We calculated the effective electron mass and formation energy for 16 crystals of space group Cmmm with PBEsol in VASP 6.6.1, and the results are listed below.

```
crystal     electron mass (mₑ)  formation energy (eV/atom)
Mg3CdH8                  0.383                      -0.080
NaBiS2                   0.141                      -0.765
Mg6Te5Se                 0.218                      -0.882
Mg3ZnSe4                 0.241                      -1.035
AuAsF4                   0.657                      -1.263
ZrSn2Pb3O9               0.309                      -1.830
K3TaSb2O9                0.235                      -2.014
TaSbO4                   0.386                      -2.125
HfGe2SnO8                0.279                      -2.178
AlAuF4                   0.785                      -2.325
HfSnO4                   0.333                      -2.700
MgZnF4                   0.495                      -2.933
Ba2SrTi3O9               0.557                      -3.265
ZrHf2SiO8                0.937                      -3.299
Sr3HfTi2O9               0.621                      -3.336
Ca3ZnF8                  0.594                      -3.489
```

- As a general tendency, the formation energy is lower where the effective electron mass is larger.
- AuAsF4 and HfSnO4 go against this. With 0.657 mₑ, AuAsF4 has the larger effective electron mass (for HfSnO4 it is 0.333 mₑ), but the formation energy of AuAsF4, -1.263 eV/atom, is higher than that of HfSnO4, -2.700 eV/atom.
- We find the same kind of exception for Mg3CdH8 and K3TaSb2O9. With 0.383 mₑ, Mg3CdH8 has the larger effective electron mass, while K3TaSb2O9 has 0.235 mₑ. The formation energy of Mg3CdH8, however, is higher: -0.080 eV/atom against -2.014 eV/atom for K3TaSb2O9.
- The highest formation energy belongs to Mg3CdH8 (-0.080 eV/atom), and the lowest to Ca3ZnF8 (-3.489 eV/atom).
- Mg3CdH8 and TaSbO4 have nearly the same effective electron mass (0.383 mₑ and 0.386 mₑ), but clearly different values of the formation energy: -0.080 eV/atom and -2.125 eV/atom.
- The 4 crystals that contain magnesium have a mean formation energy of -1.232 eV/atom. For the others, the mean is -2.382 eV/atom.